The table lists the electron affinity, band gap and ionisation energy of 11 single layers, calculated with LDA in ABINIT. All values refer to crystal structures that had been relaxed with PBE in an earlier step.

```
crystal	electron affinity (eV)	band gap (eV)	ionisation energy (eV)
InCl	2.9	2.65	5.503
InBr	3.0	2.29	5.335
InI	3.1	2.04	5.175
CdSiCl6	4.2	3.59	7.764
CdI2	4.3	2.32	6.603
SnI2	4.3	1.92	6.248
PbI2	4.3	2.35	6.682
InTe	4.5	1.20	5.651
InSe	4.9	1.24	6.168
CdSnCl6	5.3	2.80	8.141
CdGeCl6	5.5	2.39	7.923
```

CdGeCl6 and InCl mark the two ends of the electron affinity range, at 5.5 eV and 2.9 eV respectively. A larger electron affinity is, for most entries, accompanied by a higher ionisation energy. One exception concerns InTe and CdSiCl6. The electron affinity is larger for InTe (4.5 eV) than for CdSiCl6 (4.2 eV), whereas the ionisation energy is lower for InTe (5.651 eV) than for CdSiCl6 (7.764 eV). Likewise, InSe combines a larger electron affinity than PbI2 (4.9 eV versus 4.3 eV) with a lower ionisation energy (6.168 eV versus 6.682 eV). Among the entries, 5 crystals contain indium. Their mean electron affinity is 3.7 eV, against 4.7 eV for the rest of the table.